Each row gives the electronic permittivity and bulk modulus of one of 12 crystals that contain molybdenum, as calculated with PBE+D3(BJ) in VASP 6.6.1.

| crystal | structure | electronic relative permittivity | bulk modulus (GPa) |
|---|---|---|---|
| WMoSe2S2 | Pm | 13.277 | 61.3 |
| WMoSeS3 | P3m1 | 12.621 | 62.6 |
| MoS2 | R3m | 13.061 | 62.9 |
| WMo3S8 | Pmm2 | 12.445 | 63.5 |
| MoS2 | P6_3/mmc | 12.738 | 62.7 |
| MoTeSe | P6_3mc | 16.555 | 53.5 |
| MoSeS | P6_3mc | 13.725 | 60.0 |
| MoSeS | R3m | 14.024 | 60.4 |
| WMoSe3S | Cm | 13.580 | 58.3 |
| WMoO4 | Cm | 9.346 | 106.0 |
| MoTeS | P6_3mc | 16.464 | 59.4 |
| WMoS4 | P-6m2 | 12.172 | 64.3 |

The highest electronic permittivity in the table belongs to MoTeSe (16.555), the lowest to WMoO4 (9.346). On the whole, as bulk modulus rises, electronic permittivity falls, with some departures.

MoS2 (R3m) and WMoSeS3 do not fit. The bulk modulus is higher for MoS2 (R3m) (62.9 GPa against 62.6 GPa), while the electronic permittivity of MoS2 (R3m) is higher (13.061 against 12.621). The trend fails for MoSeS (R3m) and WMoSe3S as well: although MoSeS (R3m) has the higher bulk modulus of the two (60.4 GPa, compared with 58.3 GPa for WMoSe3S), its electronic permittivity of 14.024 is higher than the 13.580 of WMoSe3S. For the 6 crystals that contain tungsten, the mean electronic permittivity is 12.240, against 14.428 for the others.